### Crystals that contain nitrogen: extinction coefficient at 193 nm and reflectance at 589 nm

We ran r2SCAN (shifted to the PBE0 gap) calculations in VASP on 6 crystals that contain nitrogen, and what you see in the table are the resulting extinction coefficient at 193 nm and reflectance at 589 nm.

```
crystal   structure  extinction coefficient at 193 nm  reflectance at 589 nm (%)
LuScC3N6         Cm                             0.985                       13.4
Al6As5N        P31m                             2.909                       23.6
Al2AsN           Cm                             2.256                       21.3
Al6AsN5        P31m                             1.138                       14.5
YScC3N6          Cm                             0.988                       13.1
AlN        wurtzite                             0.019                       10.5
```

For extinction coefficient at 193 nm, the two ends are Al6As5N at 2.909 and AlN at 0.019. If you sort by extinction coefficient at 193 nm, you'll see that the reflectance at 589 nm mostly goes up along with it, so a higher extinction coefficient at 193 nm tends to come with a higher reflectance at 589 nm.

Not every crystal fits, though. YScC3N6 has an extinction coefficient at 193 nm of 0.988 against 0.985 for LuScC3N6, but its reflectance at 589 nm, at 13.1 %, is lower than the 13.4 % of LuScC3N6. Take the 3 crystals that contain arsenic. Their mean extinction coefficient at 193 nm is 2.101. For the remaining crystals it's 0.664.